For 17 crystals that contain tantalum, the maximum zone-centre phonon frequency without LO shift, Young's modulus, bulk modulus and minimum optical phonon frequency given here were calculated with PET-OMat-S, using UPET 0.3.1.

```
crystal,structure,"max. phonon at Γ, no LO shift (cm⁻¹)",Young's modulus (GPa),bulk modulus (GPa),min. optical phonon at Γ (cm⁻¹)
ScTaGe2Te2,P4mm,244.02,131.8,83.7,88
TaAl10Fe,P312,394.45,169.1,111.0,123
Zr3Ta3Sn4,Amm2,234.88,120.4,126.9,56
TiTaSi2,R-3m,376.24,97.2,127.1,156
Ti5Ta3Si8,Pmm2,403.78,137.2,133.0,47
LaHfTaO6,P312,713.81,146.7,135.2,70
TiTaRu2Si4,P2/m,419.82,230.2,174.3,41
TaCu,C2/m,266.41,135.1,180.5,58
TaNbW2Si8,Cmm2,392.79,334.2,190.6,98
TaNbMoP3,Amm2,398.65,303.9,195.5,100
Ta3MoSi4,Pm,435.49,255.9,204.6,105
TaAlCoRu,Pmmm,351.79,223.0,207.1,137
ZrTa2CrW2,C2/m,365.32,192.5,208.1,86
Ta3Al4C6,R-3m,800.05,334.4,213.4,68
TiTa3O8,P2/m,686.00,264.9,220.8,73
TaNb5C6,Amm2,619.50,230.8,266.6,71
TaNb4N5,P-6m2,648.28,527.6,322.8,95
```

With 156 cm⁻¹, TiTaSi2 shows the highest minimum optical phonon frequency of the set, while TiTaRu2Si4, with 41 cm⁻¹, shows the lowest. The values of the minimum optical phonon frequency and of the maximum zone-centre phonon frequency without LO shift appear largely unrelated in the present selection. A mean minimum optical phonon frequency of 109 cm⁻¹ is found for the 3 entries that contain aluminium, compared with 82 cm⁻¹ for the rest of the table.